Calculated lattice parameter b and lattice parameter a of crystals of space group Ama2 that contain tellurium

Ran 10 crystals of space group Ama2 that contain tellurium in VASP with PBEsol. The table lists the resulting lattice parameter b and lattice parameter a.

| crystal | b (Å) | a (Å) |
|---|---|---|
| ZnCu2GeTe4 | 8.4625 | 8.473 |
| CdCu2SiTe4 | 8.5535 | 8.506 |
| CdCu2GeTe4 | 8.6222 | 8.569 |
| GaInHgTe4 | 8.6313 | 8.640 |
| Al2CuAgTe4 | 8.6328 | 8.667 |
| ZnCuAgSnTe4 | 8.7475 | 8.799 |
| Cu2HgSnTe4 | 8.7528 | 8.702 |
| CdCu2SnTe4 | 8.7620 | 8.713 |
| ZnCdSiTe4 | 8.8709 | 8.851 |
| MgAg2SnTe4 | 9.0521 | 9.096 |

Sorting by lattice parameter a roughly sorts by lattice parameter b too. A larger lattice parameter a mostly goes with a larger lattice parameter b. Compare ZnCuAgSnTe4 and Cu2HgSnTe4. ZnCuAgSnTe4 has the larger lattice parameter a, 8.799 Å against 8.702 Å. But its lattice parameter b is smaller, 8.7475 Å against 8.7528 Å.